Calculated static permittivity, shear modulus, Poisson's ratio and refractive index for crystals of three elements

This table covers 7 crystals of three elements. Listed are static permittivity, shear modulus, Poisson's ratio and refractive index, calculated at the PBEsol level with the unnamed code.

```
crystal,structure,static relative permittivity,shear modulus (GPa),Poisson's ratio,long-wavelength refractive index
CaIn2Te4,I-4,15,6,0.3423,3.04
MgZn3F8,Immm,7,39,0.3383,1.56
SiGe5N8,I-4,12,106,0.2770,2.37
Ge5SnN8,R-3m,17,151,0.2188,2.69
SrPb2F6,P-3m1,20,27,0.3399,1.74
Ta3VO10,P1,51,68,0.2703,2.54
ZrHfO4,P2_1/m,7,72,0.3355,1.77
```

Poisson's ratio generally runs against shear modulus: crystals whose shear modulus is higher mostly have a lower Poisson's ratio. The tendency does not hold for SiGe5N8 and Ta3VO10. With shear modulus values of 106 GPa and 68 GPa, the Poisson's ratio of SiGe5N8 is higher: 0.2770 against 0.2703. Poisson's ratio is highest for CaIn2Te4 (0.3423) and lowest for Ge5SnN8 (0.2188).